The table gives calculated maximum shift of a host atom, outward shift of the neighbours and defect formation energy for 6 point defects in crystals that contain aluminium. The calculations were done in SevenNet 0.13.0 at the SevenNet-l3i5 level.

| crystal | crystal structure | defect | max. shift of a host atom (Å) | mean outward shift of neighbours (Å) | defect formation energy (eV) |
|---|---|---|---|---|---|
| Al4C3 | R-3m | Al-on-C antisite (6-fold site), −1.5% biaxial strain in the (0001) plane, cell of 28 atoms | 0.290 | 0.27 | 4.977 |
| AlGa2N3 | P6_3mc | Ga vacancy (site 2 of 2), cell of 35 atoms | 0.220 | 0.22 | 7.088 |
| GaAl3N4 | Pm-3m | Ga vacancy, cell of 31 atoms | 0.082 | 0.06 | 4.160 |
| AlCu | R-3m | Al-on-Cu antisite, cell of 36 atoms | 0.089 | 0.02 | -0.512 |
| Al6CuRu5 | Cmmm | Ru vacancy (site 1 of 3), cell of 23 atoms | 0.065 | 0.02 | 1.030 |
| Al4PN3 | Pm | N-on-P antisite, +1.5% biaxial strain in the (001) plane, cell of 32 atoms | 0.311 | -0.28 | -2.306 |

The largest outward shift of the neighbours we found belongs to the Al-on-C antisite in Al4C3, at 0.27 Å. The smallest belongs to the N-on-P antisite in Al4PN3, at -0.28 Å. Crystals with a larger outward shift of the neighbours mostly also have a higher defect formation energy. This does not hold for the Al-on-C antisite in Al4C3 and the Ga vacancy in AlGa2N3, though: the outward shift of the neighbours of the Al-on-C antisite in Al4C3 is larger (0.27 Å compared with 0.22 Å), yet its defect formation energy is lower than that of the Ga vacancy in AlGa2N3 (4.977 eV compared with 7.088 eV). The defects are neutral, and their energies refer to atoms exchanged with the pure elements.